This table covers 6 crystals of space group P6/mmm that contain silver. Listed are elastic constant C44, elastic constant C12, lattice parameter a and elastic constant C33, calculated at the PBEsol level with the unnamed plane-wave code.

| crystal | C44 (GPa) | C12 (GPa) | a (Å) | C33 (GPa) |
|---|---|---|---|---|
| NaAg2 | 7.4 | 49.4 | 4.843 | 114.5 |
| LaAg2 | 24.7 | 80.3 | 4.779 | 48.0 |
| ThLaAg4 | 27.8 | 80.7 | 4.816 | 73.8 |
| ThAg2 | 35.1 | 83.8 | 4.813 | 124.0 |
| LaAg3B2 | 76.9 | 89.2 | 5.837 | 173.1 |
| In2Ni3Ag | 41.1 | 111.9 | 5.139 | 222.9 |

Crystals with a higher elastic constant C44 mostly have a higher elastic constant C12 as well. An exception: LaAg3B2 has an elastic constant C44 of 76.9 GPa against 41.1 GPa for In2Ni3Ag, so the higher value, but an elastic constant C12 of 89.2 GPa against 111.9 GPa, which is lower. The highest elastic constant C12 in the table belongs to In2Ni3Ag at 111.9 GPa, the lowest to NaAg2 at 49.4 GPa.